For 10 crystals of space group P2_1 that contain oxygen we computed the formation energy, effective electron mass and mean nearest-neighbour distance with PBEsol in GPAW 26.7.0, and the results are collected in the table. We list the mean atomic mass as well, but it is fixed by the formula and not computed in these runs.

| crystal | mean atomic mass (u) | formation energy (eV/atom) | electron mass (mₑ) | mean nearest-neighbour distance (Å) |
|---|---|---|---|---|
| SiGeAs2O | 53 | -0.5213 | 0.31 | 1.9880 |
| SiGeP2O | 36 | -0.5847 | 0.35 | 1.9341 |
| AlNO4 | 17 | -1.0621 | 0.56 | 1.4313 |
| SiGeN2O | 29 | -1.1355 | 0.42 | 1.7074 |
| TiGeN2O | 33 | -1.1959 | 3.11 | 1.8130 |
| SiGeO4 | 27 | -2.1895 | 0.57 | 1.6781 |
| ZrNbNO3 | 41 | -2.6698 | 2.31 | 2.0090 |
| ScTaO4 | 48 | -3.2393 | 1.95 | 2.0135 |
| HfTiO4 | 48 | -3.2771 | 1.90 | 1.9899 |
| ZrHfO4 | 56 | -3.5607 | 1.33 | 2.0648 |

Among these crystals, SiGeAs2O has the smallest effective electron mass, 0.31 mₑ, while TiGeN2O has the largest effective electron mass, 3.11 mₑ. Most crystals with a larger effective electron mass show a lower formation energy, but this holds as a tendency rather than a rule. The tendency does not hold for TiGeN2O and ZrHfO4. The effective electron mass of TiGeN2O is larger, 3.11 mₑ compared with 1.33 mₑ, but its formation energy, -1.1959 eV/atom, is higher than that of ZrHfO4, -3.5607 eV/atom. Another exception appears when ZrNbNO3 is compared with HfTiO4. Although ZrNbNO3 has the larger effective electron mass of the two (2.31 mₑ versus 1.90 mₑ), its formation energy of -2.6698 eV/atom is higher than the value of -3.2771 eV/atom found for HfTiO4. The series SiGeN2O 0.42 mₑ, SiGeP2O 0.35 mₑ, SiGeAs2O 0.31 mₑ replaces one element by the one below it in its group, and the effective electron mass goes down every time. For the 4 crystals that contain silicon, the effective electron mass averages 0.41 mₑ, compared with 1.86 mₑ for all the others.